For this report I calculated the density of states near the Fermi level, volume per atom, electron mean free path at 300 K and Drude plasma energy of 13 crystals of space group Cmmm, using r2SCAN in the unnamed code, and the results are gathered in the table below.

```
crystal	DOS within 0.2 eV of the Fermi level (states/eV per atom)	volume per atom (Å³)	electron mean free path at 300 K (nm)	Drude plasma energy (eV)
PdPt3	1.77	15.2	5.3	7.745
NbCo2Mo	0.90	13.2	4.8	6.789
Co2WMo	0.55	12.8	12.2	6.569
HfTaMo4	0.50	16.7	16.3	6.327
NiCu3	0.52	11.1	30.6	6.104
Cu3Rh	0.68	12.2	10.1	6.023
In3Ni2Cu	0.42	17.4	17.4	5.575
In3Ni2Ag	0.48	18.7	11.5	5.563
In3Ni2Au	0.49	18.7	10.8	5.205
RuW	0.44	14.8	12.4	4.742
In3CoNi2	0.56	17.0	11.8	4.556
TaWSi2Ge2	0.23	14.7	14.3	4.456
NbWSi2Ge2	0.25	14.8	13.1	4.252
```

Looking at the Drude plasma energy, the two ends of the range are PdPt3 at 7.745 eV and NbWSi2Ge2 at 4.252 eV. In most cases a higher density of states near the Fermi level goes with a higher Drude plasma energy.

In3CoNi2 goes against this. Its density of states near the Fermi level is higher than that of In3Ni2Cu (0.56 states/eV per atom against 0.42 states/eV per atom), yet its Drude plasma energy is lower (4.556 eV against 5.575 eV). A further exception is found with Cu3Rh and Co2WMo. Here Cu3Rh has the higher density of states near the Fermi level (0.68 states/eV per atom against 0.55 states/eV per atom), yet its Drude plasma energy is lower than that of Co2WMo (6.023 eV against 6.569 eV). The mean Drude plasma energy is 6.562 eV for the 3 crystals that contain molybdenum and 5.422 eV for all the others.